**Calculated Poisson's ratio, volume per atom, basal-plane lattice thermal conductivity at 300 K and elastic constant C13 of crystals of space group R-3m**

Below are Poisson's ratio, volume per atom, basal-plane lattice thermal conductivity at 300 K and elastic constant C13 of 6 crystals of space group R-3m, all computed with PET-OMat-S using UPET.

```
crystal   Poisson's ratio  volume per atom (Å³)  basal-plane lattice thermal conductivity at 300 K (W/(m K))  C13 (GPa)
Ba2PI              0.2691                  41.4                                                         1.49         16
Ba2PBr             0.2549                  38.4                                                         1.92         15
Y2ScAlN4           0.2618                  12.3                                                         5.00         81
InAlN2             0.2409                  10.7                                                         8.77         69
CaCN2              0.3482                  14.9                                                        12.41         50
GaAlN2             0.2075                   9.1                                                        13.69         59
```

With 0.3482, CaCN2 tops the table in Poisson's ratio. At the bottom is GaAlN2, with 0.2075. Crystals whose volume per atom is larger tend to have a higher Poisson's ratio as well.

This does not hold for Ba2PI and CaCN2. Although Ba2PI has the larger volume per atom (41.4 Å³ against 14.9 Å³), its Poisson's ratio of 0.2691 is lower than the 0.3482 of CaCN2. The 3 crystals that contain aluminium have a mean Poisson's ratio of 0.2367, the others one of 0.2907.